### Computed ionisation energy and band gap of sheets that contain iodine

Calculations with r2SCAN+rVV10 in the unnamed code supplied the ionisation energy and band gap of the 6 sheets that contain iodine shown in the table.

| crystal | form | ionisation energy (eV) | band gap (eV) |
|---|---|---|---|
| Y2GeI2 | single layer | 4.74 | 0.43 |
| Cr2InFeI4O4 | single layer | 5.39 | 0.35 |
| PbIBr | single layer | 6.75 | 2.82 |
| PbI2 | 2 layers | 6.55 | 2.83 |
| GeSnI2Br2 | single layer | 5.97 | 1.88 |
| NbI2O | single layer | 5.54 | 1.16 |

Of all entries, the largest band gap belongs to PbI2 (2.83 eV) and the smallest band gap to Cr2InFeI4O4 (0.35 eV). Crystals with a higher ionisation energy generally have a larger band gap as well. Cr2InFeI4O4 has a higher ionisation energy than Y2GeI2 (5.39 eV against 4.74 eV), yet its band gap is smaller, at 0.35 eV against 0.43 eV.